# Crystals of space group I4/m: effective electron mass and volume per atom

The effective electron mass and volume per atom shown for these 10 crystals of space group I4/m come from r2SCAN calculations run in VASP 6.6.1.

| crystal | electron mass (mₑ) | volume per atom (Å³) |
|---|---|---|
| CsScTl2F6 | 0.544 | 20.163 |
| Ca2NbBiO6 | 0.638 | 14.089 |
| Lu2ScAlO6 | 0.895 | 10.959 |
| Sr2SnPbO6 | 0.289 | 14.066 |
| Ba2NbBiO6 | 0.612 | 15.766 |
| TiSnPb2O6 | 0.366 | 12.864 |
| Ca2TaInO6 | 0.702 | 12.774 |
| Sr2NbBiO6 | 0.599 | 14.817 |
| ZrSnPb2O6 | 0.323 | 13.843 |
| BaSnO3 | 0.390 | 16.850 |

The volume per atom does not follow the effective electron mass in any clear way here.